Below are 10 crystals of space group P3m1 with their minimum direct gap and lattice parameter a. We computed them with r2SCAN+D3(BJ), using the unnamed code.

```
crystal     minimum direct gap (eV)  a (Å)
ScInTe3                       0.826  4.333
Zn5CdTe5O                     0.284  4.232
AlAgTe2                       0.872  4.041
ZrHf4Se8S2                    1.336  3.733
ZrSn2SeS5                     1.504  3.690
Ga3InS4                       1.796  3.645
AlAgS2                        2.448  3.492
ScAl2InN4                     1.985  3.299
GeC                           3.617  3.216
AlAgO2                        2.399  2.853
```

Where the minimum direct gap is larger, the lattice parameter a is usually smaller. Not all crystals follow this. ScInTe3 has a larger minimum direct gap than Zn5CdTe5O, 0.826 eV against 0.284 eV. Its lattice parameter a, 4.333 Å, is still larger than the 4.232 Å of Zn5CdTe5O. The largest minimum direct gap is found for GeC (3.617 eV), the smallest minimum direct gap for Zn5CdTe5O (0.284 eV).

Some of these crystals exist only on paper. The calculations do not show whether they can all be made.